In what follows, 17 point defects in crystals that contain germanium are compared by their change in volume per atom, distance to the site's neighbours and density of states near the Fermi level, all calculated with r2SCAN in VASP.

| crystal | crystal structure | defect | change in volume (%) | mean distance to neighbours (Å) | DOS within 0.4 eV of the Fermi level (states/eV per atom) |
|---|---|---|---|---|---|
| HfTiSi3Ge | Cm | Mg-doped, cell of 24 atoms | 1.71 | 2.75 | 0.22 |
| Si4GeSn | Cm | P-doped, cell of 36 atoms | -0.24 | 2.42 | 0.10 |
| Ge5Sn3 | R3 | Si-doped, cell of 32 atoms | -0.50 | 2.49 | 0.29 |
| WSiGe | Pmmn | 12.5% Zr | 2.41 | 2.72 | 0.22 |
| LaRhGe3 | I4mm | Sn-doped, cell of 25 atoms | 1.73 | 2.70 | 0.30 |
| Ni8Si7Ge | Cm | 12.5% Ag | 5.07 | 2.60 | 0.31 |
| Ge4SnC | P3m1 | In-doped, cell of 24 atoms | -0.67 | 2.58 | 0.15 |
| Mo3Ge | Pm-3n | 16.7% W | 0.29 | 2.87 | 0.47 |
| TiNbGe4 | F222 | 16.7% Ta | 0.00 | 2.80 | 0.34 |
| Si3GeC2 | I-4m2 | P-doped, cell of 30 atoms | -0.88 | 2.23 | 0.10 |
| Mo5Ge3 | I4/mcm | 16.7% As | 0.09 | 2.64 | 0.67 |
| TiTaSi2Ge2 | C2 | 25% In | 5.59 | 2.85 | 0.28 |
| Si3Ge3SnC | Pm | 16.7% As | 0.36 | 2.50 | 0.13 |
| Pd3PtSi2Ge2 | Pm | 25% Sn | 2.90 | 2.74 | 0.26 |
| Si4Ge2SnC3 | P3m1 | 25% Ga | 2.69 | 2.07 | 0.13 |
| LaPd2Ge2 | I4/mmm | Sr-doped, cell of 25 atoms | 0.39 | 3.36 | 0.55 |
| Ta2NbGe6 | C222 | As-doped, cell of 36 atoms | 0.14 | 2.80 | 0.31 |

Crystals with a higher density of states near the Fermi level mostly have a larger distance to the site's neighbours as well. An exception appears with Mo5Ge3 with 16.7% As and TiTaSi2Ge2 with 25% In. Although Mo5Ge3 with 16.7% As has the higher density of states near the Fermi level (0.67 states/eV per atom against 0.28 states/eV per atom), its distance to the site's neighbours of 2.64 Å is smaller than the 2.85 Å of TiTaSi2Ge2 with 25% In. Averaged over the 4 crystals that contain carbon, the density of states near the Fermi level comes to 0.13 states/eV per atom, while the others average 0.33 states/eV per atom.